Calculated with PBEsol in VASP 6.6.1, the mean nearest-neighbour distance, electron affinity, surface energy and ionisation energy of 13 films with (100) faces are collected in the table below.

```
crystal          crystal structure    film  mean nearest-neighbour distance (Å)  electron affinity (eV)  surface energy (J/m²)  ionisation energy (eV)
GaNO4(100)                     I-4   4.5 Å                                 1.42                     4.6                 −0.604                     7.8
NaLiAsPN4(100)                 I-4  12.4 Å                                 1.79                     3.3                  1.763                     4.5
NbCrO4(100)                  I-4m2   3.9 Å                                 1.88                     4.6                  0.683                     5.1
Li2AgF6(100)              P4_2/mnm   9.5 Å                                 1.89                     8.5                  0.297                     8.8
NbNO(100)                   I4_1md   3.9 Å                                 1.92                     5.0                  0.616                     6.8
AlGa2P2N(100)                 Imm2   3.6 Å                                 2.07                     4.1                  0.773                     5.2
SrZrO3(100)                   Pnma   8.7 Å                                 2.11                     2.3                  1.255                     5.9
Sc5InN6(100)                  C2/m  14.3 Å                                 2.16                     3.4                  2.841                     3.5
AlGa2P3(100)                 I-4m2   3.9 Å                                 2.29                     3.8                  0.737                     5.7
Zn6TeSe3S2(100)                 C2   6.0 Å                                 2.33                     3.8                  0.480                     5.4
ZrSeO(100)                  P4/nmm   9.1 Å                                 2.34                     4.2                  1.065                     5.2
Cd5TeSe2S2(100)              I-4m2   8.6 Å                                 2.56                     4.3                  0.326                     5.4
AlGaInSb3(100)                Imm2   4.4 Å                                 2.65                     3.9                  0.460                     4.8
```

Crystals with a larger electron affinity mostly have a lower surface energy, though not in every case. Compare ZrSeO(100) with Zn6TeSe3S2(100). The electron affinity of ZrSeO(100) is larger (4.2 eV against 3.8 eV), yet its surface energy (1.065 J/m²) is higher than that of Zn6TeSe3S2(100) (0.480 J/m²). Electron affinity ranges from 2.3 eV for SrZrO3(100) up to 8.5 eV for Li2AgF6(100).